**Calculated distance to the site's neighbours and change in volume per atom of chlorine-doped crystals**

The following values are calculated, not measured: distance to the site's neighbours and change in volume per atom for 17 chlorine-doped crystals, obtained with PET-MAD-S 1.6+D3(BJ) in UPET.

| crystal | crystal structure | defect | mean distance to neighbours (Å) | change in volume (%) |
|---|---|---|---|---|
| ZrTiSe2S2 | P3m1 | Cl-doped, −3% biaxial strain in the (0001) plane, cell of 24 atoms | 2.616 | 0.11 |
| ZrHfSe2S2 | P-3m1 | Cl-doped, cell of 24 atoms | 2.664 | -0.94 |
| HfSeS | P2_1/m | Cl-doped, cell of 24 atoms | 2.692 | 0.05 |
| PtSnS4 | P2/m | Cl-doped, cell of 24 atoms | 2.692 | 1.12 |
| WTeS | R3m | Cl-doped, cell of 36 atoms | 2.519 | 0.48 |
| WTeSe | P6_3mc | Cl-doped, cell of 24 atoms | 2.523 | -0.43 |
| ZrHfS4 | P2/m | Cl-doped, +2% biaxial strain in the (100) plane, cell of 24 atoms | 2.724 | 0.28 |
| SnS2 | CdI2 type | Cl-doped, +1.6% biaxial strain in the (0001) plane, cell of 27 atoms | 2.768 | 0.15 |
| Mo2TeSe2S | P3m1 | Cl-doped, +1.6% biaxial strain in the (0001) plane, cell of 24 atoms | 2.468 | -0.87 |
| Zn2SeS | R3m | Cl-doped, cell of 28 atoms | 2.520 | 0.14 |
| BiSb3Te6 | R3m | Cl-doped, cell of 30 atoms | 3.002 | -0.22 |
| WMoSe2S2 | Pm | Cl-doped, cell of 24 atoms | 2.490 | 0.08 |
| Mg2SO | P4/mmm | Cl-doped, +0.5% biaxial strain in the (001) plane, cell of 32 atoms | 2.439 | 0.11 |
| WSeS | P-6m2 | Cl-doped, cell of 24 atoms | 2.507 | 0.63 |
| WS2 | P6_3/mmc | Cl-doped, +3% biaxial strain in the (0001) plane, cell of 24 atoms | 2.514 | 0.36 |
| Pt3Se4S2 | C2/m | Cl-doped, cell of 27 atoms | 2.570 | 0.53 |
| Bi4Se3 | R-3m | Cl-doped, cell of 28 atoms | 2.952 | 0.33 |

Within this table, knowing the distance to the site's neighbours of a crystal tells one little about its change in volume per atom. For the 4 crystals that contain tellurium, the change in volume per atom averages -0.26 %. The remaining crystals average 0.23 %.

Cl-doped WTeSe and Cl-doped WSeS have nearly the same distance to the site's neighbours (2.523 Å and 2.507 Å), but clearly different changes in volume per atom (-0.43 % and 0.63 %). Cl-doped ZrHfSe2S2 shows the smallest change in volume per atom (-0.94 %), and Cl-doped PtSnS4 the largest (1.12 %).